### Crystals that contain rhodium, net spin moment per atom and degree of spin polarisation near the Fermi level

Table of net spin moment per atom and degree of spin polarisation near the Fermi level, calculated with PBE in FLEUR MaX-R8.1, covering 6 crystals that contain rhodium. The crystal structures used here come from relaxations done with PBEsol. The column of mean atomic mass was worked out from the formulae, not calculated.

| crystal | structure | mean atomic mass (u) | net moment per atom (μB) | degree of spin polarisation (%) |
|---|---|---|---|---|
| Cu2PtRh | P3m1 | 106.27 | 0.108 | 10 |
| CoCu2RhIr2 | Pmm2 | 112.23 | 0.357 | 1 |
| Co2PtRh | P3m1 | 103.96 | 1.059 | 29 |
| Co2NiRh | R-3m | 69.87 | 1.161 | 51 |
| Co6NiRh | Pm | 64.40 | 1.388 | 59 |
| Fe2CoRh | P4/mmm | 68.38 | 2.137 | 66 |

- Of all entries, Fe2CoRh shows the highest degree of spin polarisation near the Fermi level (66 %) and CoCu2RhIr2 the lowest (1 %).
- In crystals whose mean atomic mass is higher, the degree of spin polarisation near the Fermi level is mostly lower.
- Compare Fe2CoRh with Co6NiRh: Fe2CoRh has the higher mean atomic mass (68.38 u against 64.40 u) but the higher degree of spin polarisation near the Fermi level (66 % against 59 %).